Below are Young's modulus and volume per atom for 15 crystals that contain oxygen, as obtained from calculations with SevenNet-0 in SevenNet 0.13.0.

| crystal | structure | Young's modulus (GPa) | volume per atom (Å³) |
|---|---|---|---|
| MgO | rock salt | 215 | 9.627 |
| VGeO4 | Cmmm | 209 | 10.053 |
| Mg4CdO5 | Immm | 185 | 10.534 |
| TiNb3O8 | Cmmm | 189 | 11.897 |
| LaGa2BiO6 | P4/mmm | 210 | 11.961 |
| TiO2 | C2/m | 147 | 12.221 |
| Mg3Zn2CdO6 | Pm | 104 | 13.066 |
| Zn2PbO4 | Cmmm | 111 | 13.169 |
| ScInO3 | cubic perovskite | 67 | 13.576 |
| AlGa2P3O12 | C2 | 66 | 13.691 |
| MgZn3Cd2O6 | R3 | 85 | 13.822 |
| SrHf2PbO6 | Amm2 | 189 | 14.184 |
| LuAg2RuO4 | C2/m | 79 | 14.461 |
| Ba3SrIn4O10 | P1 | 102 | 17.348 |
| Ag2Au2SeO | Amm2 | 27 | 21.554 |

Of all entries, Ag2Au2SeO shows the largest volume per atom (21.554 Å³) and MgO the smallest (9.627 Å³). Where the volume per atom is larger, the Young's modulus is usually lower.

Compared with Mg3Zn2CdO6, SrHf2PbO6 has a larger volume per atom (14.184 Å³ against 13.066 Å³) but a higher Young's modulus (189 GPa against 104 GPa), contrary to the tendency. With almost equal volume per atom values, 14.184 Å³ for SrHf2PbO6 and 14.461 Å³ for LuAg2RuO4, the two differ clearly in Young's modulus: 189 GPa against 79 GPa. Some of these crystals exist only on paper, and calculations of this kind cannot show whether all of them can be made.